A data brief on films that contain zirconium: electron affinity, ionisation energy and band gap

For 8 films that contain zirconium, the electron affinity, ionisation energy and band gap were calculated with HSE06@PBE, using GPAW, and are listed in the table. The structures used here come from an earlier relaxation with PBEsol.

| crystal | crystal structure | film | electron affinity (eV) | ionisation energy (eV) | band gap (eV) |
|---|---|---|---|---|---|
| ZrHfO4(010) | Pmmn | 7.1 Å | 1.605 | 7.0 | 5.41 |
| Zr2Hf3O10(001) | – | 8 Å, Zr at the surface | 1.369 | 6.3 | 4.92 |
| BaLa2ZrO6(001) | P2_1/c | 9.0 Å | 1.449 | 5.4 | 3.97 |
| ZrSiO4(110) | F-43m | 5.8 Å | 3.627 | 6.7 | 3.05 |
| Zr2SO3(100) | – | 10 Å, S at the surface | 4.659 | 7.2 | 2.54 |
| BaZrS3(100) | Pnma | 10.6 Å | 4.314 | 6.4 | 2.11 |
| ZrSnS4(110) | Imma | 7.7 Å | 4.907 | 6.8 | 1.86 |
| ZrSe2(100) | Pca2_1 | 10.0 Å | 2.762 | 4.4 | 1.65 |

Among these crystals, ZrSnS4(110) has the largest electron affinity (4.907 eV) and Zr2Hf3O10(001) the smallest (1.369 eV). In most cases, a crystal whose electron affinity is larger has a smaller band gap. One exception is Zr2SO3(100). Its electron affinity of 4.659 eV is larger than the 2.762 eV of ZrSe2(100), but its band gap, 2.54 eV, is larger than that of ZrSe2(100), 1.65 eV. The 3 crystals that contain sulfur have a mean electron affinity of 4.627 eV, while the others have a mean of 2.162 eV.